## Crystals of space group P-4m2 that contain sulfur: band gaps

This table summarises the band gaps of 14 crystals of space group P-4m2 that contain sulfur. The values are not measured but were calculated with r2SCAN in VASP. The crystal structures had been relaxed beforehand with PBE. Unlike the other quantities, the mean atomic mass is not calculated but derived from the chemical formula.

| crystal | mean atomic mass (u) | band gap (eV) |
|---|---|---|
| Hg2SeS | 128.1 | 0.00 |
| Cd4Te3S | 108.1 | 0.96 |
| Cd2SeS | 84.0 | 1.15 |
| Zn3CdTe2S2 | 78.5 | 1.27 |
| CdZnS2 | 60.5 | 1.84 |
| Zn2SeS | 60.4 | 2.04 |
| CdCuS2 | 60.0 | 0.00 |
| Zr2HfGeS8 | 57.5 | 0.00 |
| Ni2SeS | 57.1 | 0.00 |
| ZnCuS2 | 48.3 | 0.00 |
| YNbS2O2 | 46.3 | 0.34 |
| ZrTiS4 | 44.6 | 0.50 |
| Mg2SeS | 39.9 | 3.37 |
| MgCuS2 | 38.0 | 0.00 |

Comparing the band gap with the mean atomic mass across the table reveals no consistent pattern. Of the crystals in the table, 3 contain copper. Their mean band gap is 0.00 eV, while that of the remaining crystals is 1.04 eV. A regular decrease in the band gap is seen when a single element is replaced by heavier members of its group: Zn2SeS 2.04 eV, Cd2SeS 1.15 eV, Hg2SeS 0.00 eV.